This table records the longitudinal speed of sound, Young's modulus and volume per atom calculated for 15 crystals of space group R3. SevenNet was used with SevenNet-0 throughout.

```
crystal         longitudinal speed of sound (km/s)  Young's modulus (GPa)  volume per atom (Å³)
CsKGeH6O6                                     3.11                     17                11.474
NiSnBi2O6                                     4.03                    101                13.626
Co4Se5S3                                      5.15                    123                15.572
MgZn3Cd2O6                                    5.32                     85                13.822
ZnCdSiGeO6                                    5.50                    119                10.628
ZrHf3Mo2N6                                    5.81                    254                11.269
NaTa2Ag3Sb2O12                                5.87                    190                12.341
Cd2SiGeO6                                     5.88                    128                11.279
Co3IrSi4                                      5.91                    189                11.672
Lu2ScAlO6                                     5.99                    201                11.694
AlIn3O6                                       6.17                    170                12.012
Ti2ZnCdO6                                     6.28                    120                11.445
LuAl3O6                                       7.30                    250                 9.740
Al3InO6                                       8.05                    248                 9.709
MgZnSi2O6                                     8.22                    226                 9.192
```

In most cases, a higher longitudinal speed of sound went with a higher Young's modulus. One counterexample was Ti2ZnCdO6, whose longitudinal speed of sound of 6.28 km/s was higher than that of ZrHf3Mo2N6, at 5.81 km/s. Its Young's modulus, 120 GPa, was nevertheless lower than the 254 GPa found for ZrHf3Mo2N6.

The highest longitudinal speed of sound in the table, 8.22 km/s, was found for MgZnSi2O6. The lowest, 3.11 km/s, was found for CsKGeH6O6. Averaged over the 3 crystals that contain germanium, the longitudinal speed of sound was 4.83 km/s. For the rest it was 6.17 km/s.